Here are distance to the site's neighbours and change in volume per atom for 15 point defects in crystals that contain zirconium. None of these are measured. They were calculated with r2SCAN+rVV10 in the unnamed code.

```
crystal     crystal structure                      defect  mean distance to neighbours (Å)  change in volume (%)
BaZr2SnO6                Pmm2  Al-doped, cell of 40 atoms                             1.83                   0.6
ZrO2                 P4_2/nmc  Ir-doped, cell of 48 atoms                             2.00                   0.4
Zr2NbMoN4                Pmm2  Ta-doped, cell of 32 atoms                             2.23                  -0.1
ZrTa2C3                 P-3m1   V-doped, cell of 24 atoms                             2.24                  -2.4
Zr2Ti3N5                 R-3m                     6.67% O                             2.26                   0.4
Zr5Al2C3                 R-3m   N-doped, cell of 30 atoms                             2.30                  -0.7
Zr3C2                    R-3c                       25% N                             2.31                  -1.7
ZrHf3S8                 P-3m1  Ta-doped, cell of 36 atoms                             2.49                  -1.3
ZrHfC2                   R-3m  Cl-doped, cell of 64 atoms                             2.52                   1.3
Zr3TiTe7Se               P3m1   P-doped, cell of 36 atoms                             2.54                  -1.4
ZrTiSe2S2                P3m1                    12.5% As                             2.59                  -1.6
Zr3Ni3Sb4               I-43d  Pt-doped, cell of 40 atoms                             2.74                   1.1
Ba4Zr3O10              I4/mmm  Ca-doped, cell of 34 atoms                             2.77                  -1.6
Zr2Fe                  I4/mcm  Al-doped, cell of 24 atoms                             2.82                   2.1
ScZrGa2Ge2               Amm2  Hf-doped, cell of 36 atoms                             2.96                  -0.1
```

Hf-doped ScZrGa2Ge2 has the largest distance to the site's neighbours, at 2.96 Å. Al-doped BaZr2SnO6 has the smallest, at 1.83 Å. Is change in volume per atom related to distance to the site's neighbours in this table? Not in any clear way.